Take 10 crystals that contain zirconium. Their mean nearest-neighbour distance and maximum zone-centre phonon frequency without LO shift, as listed below, were obtained from MACE-MPA-0 calculations in MACE.

```
crystal              mean nearest-neighbour distance (Å)  max. phonon at Γ, no LO shift (cm⁻¹)
ZrTi2Pb3Se9 (P-3m1)                                2.624                                   276
Zr3Al3Cu2Pt (P-62m)                                2.630                                   298
ZrSi4Ge5 (R3m)                                     2.428                                   415
ZrHfTiN3 (P3m1)                                    2.221                                   509
ZrHfC2 (P4/mmm)                                    2.345                                   575
ZrSiSn2O8 (C2/m)                                   1.924                                   757
ZrSi6Ge3C4 (R3m)                                   2.075                                   803
ZrHfGe2O8 (Pmmm)                                   1.985                                   843
ZrSi2SnO8 (Pm)                                     1.877                                   850
SrZrAl2O6 (P-3m1)                                  1.934                                   915
```

The mean nearest-neighbour distance and the maximum zone-centre phonon frequency without LO shift tend to go opposite ways. A larger mean nearest-neighbour distance usually comes with a lower maximum zone-centre phonon frequency without LO shift. There can be exceptions. ZrHfGe2O8 and ZrSiSn2O8 break the pattern. The mean nearest-neighbour distance of ZrHfGe2O8 is larger: 1.985 Å against 1.924 Å. But its maximum zone-centre phonon frequency without LO shift is higher: 843 cm⁻¹ against 757 cm⁻¹.

In the table, SrZrAl2O6 has the highest maximum zone-centre phonon frequency without LO shift. That value is 915 cm⁻¹. At the other end sits ZrTi2Pb3Se9, with 276 cm⁻¹. Take the 4 crystals that contain oxygen as one group. Their maximum zone-centre phonon frequency without LO shift averages 841 cm⁻¹. Everything else averages 479 cm⁻¹.